Maximum gap near the Fermi level, maximum atomic spin moment and outward shift of the neighbours of point defects in crystals that contain aluminium

The table holds maximum gap near the Fermi level, maximum atomic spin moment and outward shift of the neighbours for 6 point defects in crystals that contain aluminium. The values come from PBEsol calculations run in GPAW.

```
crystal  crystal structure                                                               defect  max. gap near the Fermi level (eV)  max. spin moment of an atom (μB)  mean outward shift of neighbours (Å)
AlF3                  Cmcm                           Al vacancy (site 2 of 2), cell of 23 atoms                                6.67                               0.4                                   0.0
ScAl3O6                 R3                           Al vacancy (site 1 of 3), cell of 39 atoms                                4.80                               0.2                                   0.2
AlBN2                  R3m                            N vacancy (next to 1 B), cell of 27 atoms                                2.01                               0.1                                   0.5
Al2B3N5                 C2                            N vacancy (site 2 of 3), cell of 29 atoms                                2.14                               0.1                                   0.1
Al2AsP                 R3m  P vacancy, −1% biaxial strain in the (0001) plane, cell of 27 atoms                                0.83                               0.1                                  -0.2
AlInAsP               Pmm2                                         As vacancy, cell of 31 atoms                                0.32                               0.1                                  -0.2
```

Crystals with a larger maximum gap near the Fermi level mostly have a larger maximum atomic spin moment as well. Maximum gap near the Fermi level ranges from 0.32 eV for the As vacancy in AlInAsP to 6.67 eV for the Al vacancy in AlF3.